**Table of formation energies for crystals of space group Cmmm**

We calculated the formation energies of 12 crystals of space group Cmmm with r2SCAN, using GPAW 26.7.0, and collected the results in this table. No calculation is needed for the mean atomic mass, since the formula fixes it.

| crystal | formation energy (eV/atom) | mean atomic mass (u) |
|---|---|---|
| VCoO4 | −1.893 | 28.98 |
| Ti3CN2 | −1.655 | 30.60 |
| MgSb2O6 | −1.914 | 40.42 |
| ZrHf2SiO8 | −3.399 | 50.36 |
| ZrHf2VO8 | −3.400 | 52.26 |
| Zr3HfC2N2 | −1.565 | 63.02 |
| Ta2NbC3 | −0.729 | 81.81 |
| Na3SbTe4 | −0.578 | 87.64 |
| HfW7N8 | −0.075 | 98.59 |
| GaIn3 | 0.060 | 103.55 |
| Rb2Pt3Se2S2 | −0.835 | 108.69 |
| InAu3BiSb | −0.074 | 172.75 |

In most cases, the crystals with a higher mean atomic mass also show a higher formation energy. ZrHf2VO8 doesn't follow this tendency: its mean atomic mass is higher than that of VCoO4 (52.26 u against 28.98 u), yet its formation energy is lower (−3.400 eV/atom against −1.893 eV/atom).